# Change in volume per atom, substitution energy and distance to the site's neighbours of mercury-doped crystals that contain antimony

Calculations with PET-OMat-S, performed in UPET 0.3.1, provide the change in volume per atom, substitution energy and distance to the site's neighbours of the 9 mercury-doped crystals that contain antimony gathered in the following table.

```
crystal,crystal structure,defect,change in volume (%),substitution energy (eV),mean distance to neighbours (Å)
AlBSb2,R3m,"Hg-doped, cell of 28 atoms",0.208,0.84,2.733
Al3Sb2P,Imm2,"Hg-doped, cell of 30 atoms",1.349,1.10,2.723
Al2In3Sb3As2,R3m,"Hg-doped, cell of 30 atoms",0.883,0.62,2.803
InAlSb2,R3m,"Hg-doped, cell of 28 atoms",-0.289,0.66,2.807
Al6InSb7,R3m,"Hg-doped, cell of 56 atoms",-0.177,0.59,2.788
Al2GaSb3,P3m1,"Hg-doped, cell of 24 atoms",1.267,0.84,2.795
GaAlSb2,Cm,"Hg-doped, −1.5% biaxial strain in the (11-20) plane, cell of 32 atoms",0.561,0.80,2.777
Al3InSb3As,R3m,"Hg-doped, cell of 32 atoms",-0.495,0.58,2.783
GaSb,zinc blende,"Hg-doped, cell of 32 atoms",0.860,0.70,2.792
```

Of all entries, Hg-doped Al3Sb2P shows the largest change in volume per atom and Hg-doped Al3InSb3As the smallest. In most cases, a crystal with a larger change in volume per atom than another also has a higher substitution energy. An example of an exception is provided by Hg-doped Al2In3Sb3As2 and Hg-doped AlBSb2. The change in volume per atom is larger for Hg-doped Al2In3Sb3As2 (0.883 %) than for Hg-doped AlBSb2 (0.208 %), but the substitution energy is lower for Hg-doped Al2In3Sb3As2, at 0.62 eV against 0.84 eV. If we separate the 4 crystals that contain indium from the rest, their mean change in volume per atom is -0.019 %, against 0.849 % for the others. These energies describe neutral defects and are referred to the pure elements as the source and sink of atoms.